### Density of states near the Fermi level and defect formation energy for a set of nitrogen interstitials

For 8 nitrogen interstitials, the density of states near the Fermi level and defect formation energy were calculated with PBEsol, using VASP. The values are collected below.

```
crystal  crystal structure                            defect  DOS within 0.4 eV of the Fermi level (states/eV per atom)  defect formation energy (eV)
PtTe                  R-3m  N interstitial, cell of 29 atoms                                                      0.446                         2.769
TaNbC2               P-3m1  N interstitial, cell of 33 atoms                                                      0.262                         2.344
Ir3SnO8               P2/m  N interstitial, cell of 25 atoms                                                      0.353                         3.973
Al5Ag2                R-3m  N interstitial, cell of 29 atoms                                                      0.339                        -0.918
La4B2N5               C2/m  N interstitial, cell of 34 atoms                                                      0.139                         0.042
HfTiN2              P4/mmm  N interstitial, cell of 33 atoms                                                      0.354                         2.298
TaVN                P4/nmm  N interstitial, cell of 25 atoms                                                      0.438                        -1.055
TiAl6W                C2/m  N interstitial, cell of 25 atoms                                                      0.358                        -0.122
```

No crystal here has a defect formation energy above that of the N interstitial in Ir3SnO8, which is 3.973 eV, and none has one below that of the N interstitial in TaVN, which is -1.055 eV. In this table the defect formation energy and the density of states near the Fermi level show no clear relation.